**Calculated mean nearest-neighbour distance and surface energy of films that contain aluminium**

Calculations with SevenNet-0 in SevenNet give the mean nearest-neighbour distance and surface energy for each of the 17 films that contain aluminium in the table.

```json
[
  {"crystal": "Mg4AlSb(11-20)", "crystal structure": "R-3m", "film": "7.0 Å", "mean nearest-neighbour distance (Å)": 2.847, "surface energy (J/m²)": 0.471},
  {"crystal": "Ta2AlGa(110)", "crystal structure": "Pmmm", "film": "7.0 Å", "mean nearest-neighbour distance (Å)": 2.749, "surface energy (J/m²)": 1.687},
  {"crystal": "Al2NiPt(100)", "crystal structure": "I4/mmm", "film": "6.2 Å", "mean nearest-neighbour distance (Å)": 2.532, "surface energy (J/m²)": 1.129},
  {"crystal": "ScAl2GaP4(110)", "crystal structure": "P4/mmm", "film": "7.7 Å", "mean nearest-neighbour distance (Å)": 2.502, "surface energy (J/m²)": 0.510},
  {"crystal": "Ti2Al3Cu(010)", "crystal structure": "Cm", "film": "3.8 Å", "mean nearest-neighbour distance (Å)": 2.495, "surface energy (J/m²)": 1.656},
  {"crystal": "AlGa2SbAs2(11-20)", "crystal structure": "P3m1", "film": "8.3 Å", "mean nearest-neighbour distance (Å)": 2.486, "surface energy (J/m²)": 0.447},
  {"crystal": "Al4Co3Ru(110)", "crystal structure": "P4/mmm", "film": "8.1 Å", "mean nearest-neighbour distance (Å)": 2.435, "surface energy (J/m²)": 2.186},
  {"crystal": "Al4SbAs2P(11-20)", "crystal structure": "R3m", "film": "6.1 Å", "mean nearest-neighbour distance (Å)": 2.424, "surface energy (J/m²)": 0.545},
  {"crystal": "Sc4AlN5(110)", "crystal structure": "I4/mmm", "film": "6.6 Å", "mean nearest-neighbour distance (Å)": 2.126, "surface energy (J/m²)": 1.020},
  {"crystal": "Al5AsP2N2(11-20)", "crystal structure": "R3m", "film": "3.6 Å", "mean nearest-neighbour distance (Å)": 2.107, "surface energy (J/m²)": 0.286},
  {"crystal": "Al5As2N3(100)", "crystal structure": "I-4m2", "film": "7.1 Å", "mean nearest-neighbour distance (Å)": 2.027, "surface energy (J/m²)": 0.763},
  {"crystal": "YAlN2(11-20)", "crystal structure": "R3m", "film": "6.8 Å", "mean nearest-neighbour distance (Å)": 1.952, "surface energy (J/m²)": 0.632},
  {"crystal": "ScAlN2(11-20)", "crystal structure": "P3m1", "film": "6.7 Å", "mean nearest-neighbour distance (Å)": 1.896, "surface energy (J/m²)": 1.242},
  {"crystal": "AlFeF5(100)", "crystal structure": "Immm", "film": "7.2 Å", "mean nearest-neighbour distance (Å)": 1.821, "surface energy (J/m²)": 0.533},
  {"crystal": "Al4GeO8(001)", "crystal structure": "C2/m", "film": "7.6 Å", "mean nearest-neighbour distance (Å)": 1.798, "surface energy (J/m²)": 1.217},
  {"crystal": "AlInO3(010)", "crystal structure": "Cc", "film": "6.1 Å", "mean nearest-neighbour distance (Å)": 1.795, "surface energy (J/m²)": 1.140},
  {"crystal": "LiAlO2(001)", "crystal structure": "P4_12_12", "film": "7.8 Å", "mean nearest-neighbour distance (Å)": 1.770, "surface energy (J/m²)": 1.560}
]
```

The mean nearest-neighbour distance ranges from 1.770 Å for LiAlO2(001) to 2.847 Å for Mg4AlSb(11-20). Sorting the crystals by surface energy leaves the mean nearest-neighbour distance without any clear order, so the two appear unrelated in this set. Although Al2NiPt(100) and AlInO3(010) are nearly equal in surface energy, 1.129 J/m² against 1.140 J/m², they differ clearly in mean nearest-neighbour distance, 2.532 Å against 1.795 Å.